Each row of the table belongs to one of 7 crystals of space group R3m that contain oxygen and gives bulk modulus, Poisson's ratio, longitudinal speed of sound and band gap, calculated with PBEsol in the unnamed plane-wave code.

```json
[
  {"crystal": "ScSbO3", "bulk modulus (GPa)": 86.04, "Poisson's ratio": 0.324, "longitudinal speed of sound (km/s)": 5.18, "band gap (eV)": 3.3},
  {"crystal": "Zn3CdSiSnO8", "bulk modulus (GPa)": 165.45, "Poisson's ratio": 0.417, "longitudinal speed of sound (km/s)": 5.74, "band gap (eV)": 1.1},
  {"crystal": "Rb2IBrO6", "bulk modulus (GPa)": 21.49, "Poisson's ratio": 0.223, "longitudinal speed of sound (km/s)": 3.06, "band gap (eV)": 3.2},
  {"crystal": "LaSbO3", "bulk modulus (GPa)": 50.79, "Poisson's ratio": 0.373, "longitudinal speed of sound (km/s)": 3.72, "band gap (eV)": 3.5},
  {"crystal": "ZrTiSnPbO6", "bulk modulus (GPa)": 130.72, "Poisson's ratio": 0.355, "longitudinal speed of sound (km/s)": 5.17, "band gap (eV)": 2.0},
  {"crystal": "ScInCdO4", "bulk modulus (GPa)": 146.52, "Poisson's ratio": 0.385, "longitudinal speed of sound (km/s)": 5.77, "band gap (eV)": 1.3},
  {"crystal": "RbLiTaNbO6", "bulk modulus (GPa)": 140.26, "Poisson's ratio": 0.356, "longitudinal speed of sound (km/s)": 5.78, "band gap (eV)": 2.6}
]
```

The band gap is largest for LaSbO3 (3.5 eV) and smallest for Zn3CdSiSnO8 (1.1 eV). On the whole, the crystals with a larger band gap are those with a lower bulk modulus, with some exceptions. ScSbO3 runs against this: its band gap is larger than that of Rb2IBrO6 (3.3 eV against 3.2 eV), yet its bulk modulus, 86.04 GPa, is higher than the 21.49 GPa of Rb2IBrO6.